Computed values: density and volume per atom of crystals that contain cadmium

This table holds calculated density and volume per atom for 8 crystals that contain cadmium. The method was PBE, run in the unnamed code. Unlike the other values, the mean atomic mass is simply worked out from the formula.

| crystal | structure | mean atomic mass (u) | density (g/cm³) | volume per atom (Å³) |
|---|---|---|---|---|
| Na2Cd | rutile | 52.80 | 2.37 | 37.1 |
| CdI | zinc blende | 119.66 | 4.04 | 49.2 |
| Cd4Se3S | P3m1 | 89.83 | 5.18 | 28.8 |
| CdTe4 | P4/mmm | 124.56 | 6.04 | 34.3 |
| Cd2HgTe3 | P3m1 | 134.70 | 6.14 | 36.4 |
| InCdTe2 | I4/mcm | 120.61 | 6.53 | 30.7 |
| Cd2O | CdI2 type | 80.27 | 7.94 | 16.8 |
| Cd3Hg2O5 | C2/m | 81.84 | 8.33 | 16.3 |

On the whole, a crystal with a higher density has a smaller volume per atom. This is a tendency, not a law. Compare Cd2HgTe3 and Cd4Se3S. Cd2HgTe3 has the higher density, 6.14 g/cm³ against 5.18 g/cm³. But its volume per atom, 36.4 Å³, is larger than the 28.8 Å³ of Cd4Se3S. Cd2HgTe3 is the denser crystal, though its volume per atom is larger. That comes down to atomic mass. The average is 134.70 u for Cd2HgTe3 and 89.83 u for Cd4Se3S. Mass divided by volume per atom gives the density. The largest volume per atom belongs to CdI, with 49.2 Å³. The smallest volume per atom belongs to Cd3Hg2O5, with 16.3 Å³.